# Crystals of space group P-31m: calculated minimum direct gaps

In the table below are the minimum direct gaps of 7 crystals of space group P-31m. These values were not taken from elsewhere but calculated by us with PBE+D3(BJ) in GPAW 26.7.0. We list the mean atomic mass only for reference, since it follows from the chemical formula and not from the calculations.

| crystal | mean atomic mass (u) | minimum direct gap (eV) |
|---|---|---|
| Pt2SnS6 | 77.9 | 0.9 |
| BiI3 | 147.4 | 2.2 |
| AsI3 | 113.9 | 2.0 |
| ZrHf2Se6 | 102.4 | 1.1 |
| ZrHf2S6 | 71.2 | 1.5 |
| HfPt2S6 | 84.6 | 1.0 |
| SbI3 | 125.6 | 1.7 |

As the minimum direct gap becomes larger, the mean atomic mass generally becomes higher as well, though a few crystals may depart from this pattern. This tendency does not hold everywhere. ZrHf2S6 has a larger minimum direct gap than HfPt2S6 (1.5 eV against 1.0 eV), yet its mean atomic mass of 71.2 u is lower than the 84.6 u of HfPt2S6. Among these crystals, BiI3 has the largest minimum direct gap, at 2.2 eV, while Pt2SnS6 has the smallest, at 0.9 eV.